The table lists lattice parameter a and density for 7 crystals of space group I-42m that contain phosphorus, calculated with PET-MAD-S 1.6 in UPET 0.3.1.

```
crystal	a (Å)	density (g/cm³)
Ga4AsPN2	5.01	5.366
Li3PS4	5.54	1.917
Ga3InP4	5.57	4.323
Cu2AgPSe4	5.79	5.540
Ga4Bi2SbP	6.06	6.314
Al4Bi2SbP	6.08	4.998
KAg2PS4	6.61	3.794
```

The lattice parameters a do not follow the densities in any recognisable pattern.